Below are the formation energy, density of states near the Fermi level, volume per atom and density of 7 crystals of space group Pm that contain silicon. Each value comes from a PBE calculation carried out in VASP.

```json
[
  {"crystal": "Co2Ni2Si3Ge", "formation energy (eV/atom)": -0.45, "DOS within 0.2 eV of the Fermi level (states/eV per atom)": 0.4, "volume per atom (Å³)": 12.4, "density (g/cm³)": 6.58},
  {"crystal": "HfCoNi2Si4", "formation energy (eV/atom)": -0.45, "DOS within 0.2 eV of the Fermi level (states/eV per atom)": 0.5, "volume per atom (Å³)": 13.8, "density (g/cm³)": 7.04},
  {"crystal": "Pt5RuSiGe2", "formation energy (eV/atom)": -0.36, "DOS within 0.2 eV of the Fermi level (states/eV per atom)": 0.5, "volume per atom (Å³)": 15.5, "density (g/cm³)": 14.85},
  {"crystal": "HfNb2WSi4", "formation energy (eV/atom)": -0.45, "DOS within 0.2 eV of the Fermi level (states/eV per atom)": 0.6, "volume per atom (Å³)": 15.7, "density (g/cm³)": 8.76},
  {"crystal": "Hf4PtSi3", "formation energy (eV/atom)": -0.85, "DOS within 0.2 eV of the Fermi level (states/eV per atom)": 0.6, "volume per atom (Å³)": 17.9, "density (g/cm³)": 11.50},
  {"crystal": "CoRuSiGe", "formation energy (eV/atom)": -0.34, "DOS within 0.2 eV of the Fermi level (states/eV per atom)": 0.6, "volume per atom (Å³)": 13.5, "density (g/cm³)": 7.99},
  {"crystal": "Zr4PtSi3", "formation energy (eV/atom)": -0.93, "DOS within 0.2 eV of the Fermi level (states/eV per atom)": 0.7, "volume per atom (Å³)": 18.5, "density (g/cm³)": 7.24}
]
```

Crystals with a larger volume per atom tend to have a lower formation energy. Pt5RuSiGe2 and Co2Ni2Si3Ge provide a counterexample. The volume per atom of Pt5RuSiGe2 is larger (15.5 Å³ against 12.4 Å³), but the formation energy of Pt5RuSiGe2 is higher (-0.36 eV/atom against -0.45 eV/atom).

The mean formation energy is -0.71 eV/atom for the 3 crystals that contain platinum and -0.42 eV/atom for those that do not. Among these crystals, Zr4PtSi3 has the lowest formation energy, -0.93 eV/atom, and CoRuSiGe the highest, -0.34 eV/atom.

Since PBE usually overestimates volumes a little, the densities obtained with it are usually slightly too low.